For 10 crystals that contain iodine, we calculated the elastic constant C33, bulk modulus and Poisson's ratio with PET-OMAD-S as implemented in UPET 0.3.1.

```
crystal,structure,C33 (GPa),bulk modulus (GPa),Poisson's ratio
Ag2ICl,P3m1,36.7,33,0.44
La3C2I,P-3m1,94.2,72,0.38
CsCuICl,P4/mmm,88.1,17,0.33
YTi2S4I,P4/mmm,79.6,60,0.30
Cs2GeSnI6,P4/m,43.4,18,0.29
BaSrIN,R3m,70.7,39,0.27
Mg2PI,R-3m,74.9,46,0.27
Ca2SbI,R-3m,38.5,27,0.26
Ti2IN,P-6m2,269.1,128,0.23
Rb2IBrO6,R3m,28.2,20,0.22
```

No consistent trend connects the elastic constant C33 with the Poisson's ratio in this table. Across the table, the Poisson's ratio spans from 0.22 for Rb2IBrO6 up to 0.44 for Ag2ICl.